Exercise: comparing mean nearest-neighbour distance and density across crystals of three elements

Here are 16 crystals of three elements together with their mean nearest-neighbour distance and density. These values are calculated, not measured: the method is SevenNet-0, and the program is SevenNet. The mean atomic mass needs no calculation of the electronic structure. The formula is enough to give it.

<table>
<tr><th>crystal</th><th>structure</th><th>mean nearest-neighbour distance (Å)</th><th>density (g/cm³)</th><th>mean atomic mass (u)</th></tr>
<tr><td>Ta2VW3</td><td>Cmmm</td><td>2.6846</td><td>16.3</td><td>160.73</td></tr>
<tr><td>Cu6PtIr3</td><td>P-6m2</td><td>2.6105</td><td>14.2</td><td>115.30</td></tr>
<tr><td>PrAl2Au2</td><td>P4/nmm</td><td>2.7327</td><td>9.4</td><td>117.76</td></tr>
<tr><td>TaWSi4</td><td>Pmma</td><td>2.5994</td><td>9.2</td><td>79.52</td></tr>
<tr><td>SrAuBi</td><td>P6_3/mmc</td><td>3.0903</td><td>8.8</td><td>164.52</td></tr>
<tr><td>Zr3HfO8</td><td>Amm2</td><td>2.0842</td><td>6.9</td><td>48.35</td></tr>
<tr><td>ScGa2Ni2</td><td>I4/mmm</td><td>2.4800</td><td>6.6</td><td>60.36</td></tr>
<tr><td>Sn2TeO5</td><td>C2/c</td><td>2.0357</td><td>6.2</td><td>55.63</td></tr>
<tr><td>GaFe2N3</td><td>Imm2</td><td>1.8659</td><td>6.0</td><td>37.24</td></tr>
<tr><td>Cd3Cu3P4</td><td>P-43m</td><td>2.4688</td><td>5.7</td><td>65.18</td></tr>
<tr><td>TiCrC2</td><td>Fd-3m</td><td>2.0773</td><td>5.6</td><td>30.97</td></tr>
<tr><td>ScInN2</td><td>P-4m2</td><td>2.1319</td><td>5.1</td><td>46.95</td></tr>
<tr><td>RbCoF3</td><td>P4/mmm</td><td>2.2561</td><td>4.6</td><td>40.28</td></tr>
<tr><td>Sc3SnB</td><td>Pm-3m</td><td>2.5227</td><td>4.3</td><td>52.88</td></tr>
<tr><td>MgCdSe2</td><td>R3m</td><td>2.6234</td><td>4.3</td><td>73.66</td></tr>
<tr><td>KScBr4</td><td>Cmmm</td><td>2.7575</td><td>3.0</td><td>67.28</td></tr>
</table>

Now compare mean atomic mass with mean nearest-neighbour distance. On the whole, the crystals with a higher mean atomic mass are also the ones whose mean nearest-neighbour distance is larger. An exception appears with Sn2TeO5 and RbCoF3. Although Sn2TeO5 has the higher mean atomic mass (55.63 u against 40.28 u), its mean nearest-neighbour distance of 2.0357 Å is smaller than the 2.2561 Å of RbCoF3. The mean nearest-neighbour distance ranges from 1.8659 Å for GaFe2N3 up to 3.0903 Å for SrAuBi.